Each row of the table is one of 16 point defects in crystals that contain magnesium, with its change in volume per atom and distance to the site's neighbours as obtained from PET-OMat-S calculations in UPET.

<table>
<tr><th>crystal</th><th>crystal structure</th><th>defect</th><th>change in volume (%)</th><th>mean distance to neighbours (Å)</th></tr>
<tr><td>MgZn5O6</td><td>R3</td><td>Cu-doped, cell of 24 atoms</td><td>-0.3</td><td>2.009</td></tr>
<tr><td>Mg2ZnCdS4</td><td>R3m</td><td>Sb-doped, cell of 32 atoms</td><td>2.8</td><td>2.633</td></tr>
<tr><td>Mg2ZnO3</td><td>P-3m1</td><td>In-doped, cell of 48 atoms</td><td>2.7</td><td>2.209</td></tr>
<tr><td>MgSnSb2</td><td>R3m</td><td>Bi-doped, cell of 28 atoms</td><td>0.7</td><td>3.054</td></tr>
<tr><td>MgCd4Se4S</td><td>Imm2</td><td>12.5% As</td><td>0.2</td><td>2.626</td></tr>
<tr><td>MgZn4CdO6</td><td>Cm</td><td>Al-doped, cell of 24 atoms</td><td>0.0</td><td>1.831</td></tr>
<tr><td>MgTe</td><td>R3m</td><td>Ca-doped, cell of 42 atoms</td><td>1.3</td><td>3.033</td></tr>
<tr><td>Mg4AsBr3Cl2</td><td>P-62m</td><td>Te-doped, cell of 30 atoms</td><td>1.2</td><td>2.775</td></tr>
<tr><td>Mg2InSbN4</td><td>Pmn2_1</td><td>As-doped, cell of 32 atoms</td><td>-2.0</td><td>1.851</td></tr>
<tr><td>Mg2Si</td><td>antifluorite</td><td>P-doped, cell of 24 atoms</td><td>-0.7</td><td>2.787</td></tr>
<tr><td>MgZn2CdO4</td><td>Pm</td><td>6.25% N</td><td>0.3</td><td>2.071</td></tr>
<tr><td>MgSiN2</td><td>Pna2_1</td><td>12.5% Al</td><td>1.7</td><td>1.874</td></tr>
<tr><td>Mg2Zn3O5</td><td>Imm2</td><td>Ga-doped, cell of 30 atoms</td><td>0.6</td><td>1.915</td></tr>
<tr><td>MgHgSe2</td><td>R3m</td><td>12.5% As</td><td>0.0</td><td>2.600</td></tr>
<tr><td>MgGeSeS</td><td>Pmm2</td><td>Cu-doped, cell of 32 atoms</td><td>-1.5</td><td>2.787</td></tr>
<tr><td>Mg2ZnCdTe4</td><td>P3m1</td><td>V-doped, cell of 32 atoms</td><td>0.4</td><td>2.759</td></tr>
</table>

Looking at the distance to the site's neighbours column, Bi-doped MgSnSb2 comes out on top with 3.054 Å and Al-doped MgZn4CdO6 at the bottom with 1.831 Å. The values in the table do not show any clear tendency linking the distance to the site's neighbours with the change in volume per atom. Although Sb-doped Mg2ZnCdS4 and MgCd4Se4S with 12.5% As are close in distance to the site's neighbours (2.633 Å and 2.626 Å), their change in volume per atom is clearly not the same, at 2.8 % for Sb-doped Mg2ZnCdS4 and 0.2 % for MgCd4Se4S with 12.5% As.